## Band gap and effective electron mass across crystals of four elements

For this table we took 16 crystals of four elements and ran PBEsol calculations in Quantum ESPRESSO 7.5 to get their band gap and effective electron mass. We did not compute the mean atomic mass. We just read it off the chemical formula.

```
crystal       structure  band gap (eV)  mean atomic mass (u)  electron mass (mₑ)
KLiMoO4              Cm            4.0                    29               2.622
NaAuRe2O8           I-4            1.2                    60               0.710
YSc2InO6             Cm            3.2                    39               0.532
K2Hg3Pb2S8           C2            0.8                    90               0.520
BaSrHf2O6         Fm-3m            3.7                    68               0.468
YScAl2O6          P-3m1            3.9                    28               0.425
CsLiNb2O6           R32            1.5                    42               0.392
Na3Li3Br2Cl4       C2/m            4.8                    33               0.381
Li3Ag3BrCl5        P3m1            1.4                    50               0.346
B6SbAsP4           C222            0.7                    32               0.340
Ca4AsPO          P4/mmm            1.1                    40               0.269
Mg3PbTe2Se2          Cm            1.6                    87               0.250
CsRbSn2Cl6       P4/mmm            0.5                    67               0.135
NaPTeSe             R3m            0.7                    65               0.132
LiZnAgS2          I-4m2            0.5                    49               0.107
MgCd3Te2Se2          Pm            0.4                    97               0.074
```

KLiMoO4 stood out with the largest effective electron mass of the set, 2.622 mₑ, and MgCd3Te2Se2 with the smallest effective electron mass, 0.074 mₑ. Crystals whose effective electron mass was larger usually had a band gap that was larger as well, with some exceptions. NaAuRe2O8 and Na3Li3Br2Cl4 were among the cases that broke the trend. With 0.710 mₑ, NaAuRe2O8 had an effective electron mass that was larger than the 0.381 mₑ of Na3Li3Br2Cl4, and still its band gap of 1.2 eV was smaller than the 4.8 eV of Na3Li3Br2Cl4. Another case like that was K2Hg3Pb2S8 versus Mg3PbTe2Se2. The effective electron mass of K2Hg3Pb2S8 came out at 0.520 mₑ and that of Mg3PbTe2Se2 at 0.250 mₑ, so K2Hg3Pb2S8 was ahead there, but the band gap of K2Hg3Pb2S8 was smaller at 0.8 eV, compared with 1.6 eV for Mg3PbTe2Se2.